# Maximum atomic spin moment, distance to the site's neighbours and gap between filled and empty levels for arsenic-doped crystals

Listed below are 12 arsenic-doped crystals. For each, the maximum atomic spin moment, distance to the site's neighbours and gap between filled and empty levels were calculated with PBE, using the unnamed plane-wave code.

| crystal | crystal structure | defect | max. spin moment of an atom (μB) | mean distance to neighbours (Å) | gap between filled and empty levels (eV) |
|---|---|---|---|---|---|
| Bi4Te3S3 | – | As-doped, sheet, cell of 20 atoms | 0.207 | 2.84 | 0.000 |
| NaBiS2 | R-3m | As-doped, cell of 28 atoms | 0.228 | 2.96 | 0.000 |
| HfSiO4 | I4_1/amd | As-doped, cell of 36 atoms | 0.233 | 2.14 | 0.524 |
| MgCdS2 | P3m1 | As-doped, cell of 36 atoms | 0.263 | 2.61 | 0.000 |
| Hf2TiSnO8 | P2 | As-doped, cell of 48 atoms | 0.269 | 2.60 | 0.615 |
| MgS | rock salt | As-doped, cell of 54 atoms | 0.307 | 2.68 | 0.000 |
| Sc2O3 | R-3c | As-doped, cell of 40 atoms | 0.308 | 2.50 | 0.688 |
| SiO2 | P1 | As-doped, cell of 24 atoms | 0.316 | 2.31 | 1.234 |
| SnP2O7 | P-1 | As-doped, cell of 40 atoms | 0.320 | 2.28 | 1.222 |
| Zr2Sn2SeS7 | Cm | As-doped, cell of 24 atoms | 0.332 | 2.79 | 0.000 |
| Ca2CdHgS4 | P3m1 | As-doped, cell of 32 atoms | 0.385 | 2.75 | 0.087 |
| La2O3 | P-3m1 | As-doped, cell of 30 atoms | 0.390 | 2.86 | 0.000 |

As-doped La2O3 has the largest maximum atomic spin moment, with 0.390 μB. As-doped Bi4Te3S3 has the smallest, with 0.207 μB. These data show no clear dependence of the gap between filled and empty levels on the maximum atomic spin moment. As-doped MgS and As-doped Sc2O3 have nearly the same maximum atomic spin moment, at 0.307 μB and 0.308 μB. Their values of the gap between filled and empty levels differ clearly, at 0.000 eV and 0.688 eV.